The following 9 crystals that contain tin are listed with their density, density of states near the Fermi level and volume per atom, as calculated with LDA in the program VASP.

| crystal | density (g/cm³) | DOS within 0.2 eV of the Fermi level (states/eV per atom) | volume per atom (Å³) |
|---|---|---|---|
| NiAuSn (I4/mmm) | 12.52 | 0.637 | 16.56 |
| Co2CuSn (Heusler) | 10.22 | 0.785 | 12.19 |
| Nb2SnC (P6_3/mmc) | 8.60 | 0.417 | 15.29 |
| SnC (rock salt) | 8.24 | 0.413 | 13.17 |
| GeSn4C3 (P3m1) | 6.60 | 0.237 | 18.36 |
| NaSn2As2 (R-3m) | 5.53 | 0.314 | 24.65 |
| Sc4CdSnC2 (P-6m2) | 5.20 | 0.697 | 17.35 |
| Si3Sn4C (Pmm2) | 5.03 | 0.169 | 23.56 |
| SiGe2Sn (R3m) | 5.01 | 0.065 | 24.22 |

As a rule, a higher density of states near the Fermi level goes with a smaller volume per atom, though the pattern is not strict. The trend does not hold everywhere. Compared with SnC, Sc4CdSnC2 has a higher density of states near the Fermi level (0.697 states/eV per atom against 0.413 states/eV per atom), but its volume per atom is larger (17.35 Å³ against 13.17 Å³). Among these crystals, the density of states near the Fermi level is highest for Co2CuSn and lowest for SiGe2Sn, at 0.785 states/eV per atom and 0.065 states/eV per atom respectively.